Crystals of space group R-3: density, band gap and mean nearest-neighbour distance

The table lists density, band gap and mean nearest-neighbour distance for 16 crystals of space group R-3, calculated with PBE in VASP. Mean atomic masses are taken from the formulas, not from the calculations.

| crystal | mean atomic mass (u) | density (g/cm³) | band gap (eV) | mean nearest-neighbour distance (Å) |
|---|---|---|---|---|
| MnCoO3 | 32.4 | 5.501 | 0.00 | 1.9322 |
| PdPt3Bi8 | 197.0 | 12.300 | 0.00 | 2.8161 |
| Mn3TeO6 | 38.8 | 5.155 | 0.00 | 2.0105 |
| GaInSe3 | 84.3 | 5.712 | 0.00 | 2.6203 |
| Li8WO6 | 22.4 | 4.247 | 0.00 | 1.9300 |
| Sr2ScRuO6 | 41.7 | 5.327 | 0.00 | 2.1010 |
| Sr2YRuO6 | 46.1 | 5.463 | 0.24 | 2.1127 |
| HfCoO3 | 57.1 | 8.149 | 0.27 | 2.0448 |
| Sr2LaRuO6 | 51.1 | 5.627 | 0.40 | 2.1317 |
| In2O3 | 55.5 | 6.565 | 1.02 | 2.1505 |
| La2WO6 | 62.0 | 4.997 | 3.04 | 2.0268 |
| La2BeSnO6 | 50.2 | 6.902 | 3.73 | 2.0325 |
| LuAl3O6 | 35.2 | 5.900 | 4.69 | 1.9189 |
| YAlO3 | 32.8 | 4.723 | 4.80 | 1.9827 |
| LiNbF6 | 26.7 | 2.884 | 5.33 | 1.9328 |
| LiTaF6 | 37.7 | 3.997 | 6.14 | 1.9402 |

Where the mean atomic mass is higher, the mean nearest-neighbour distance is mostly larger as well. La2WO6 departs from this. Its mean atomic mass is higher than that of Sr2YRuO6 (62.0 u against 46.1 u), yet its mean nearest-neighbour distance is smaller (2.0268 Å against 2.1127 Å). Of the crystals listed, PdPt3Bi8 has the largest mean nearest-neighbour distance (2.8161 Å) and LuAl3O6 the smallest mean nearest-neighbour distance (1.9189 Å). The densities here are probably slightly too low, as PBE usually gives slightly larger volumes than measured. Whether every crystal listed here can be made is not settled by these calculations. Some are known only on paper.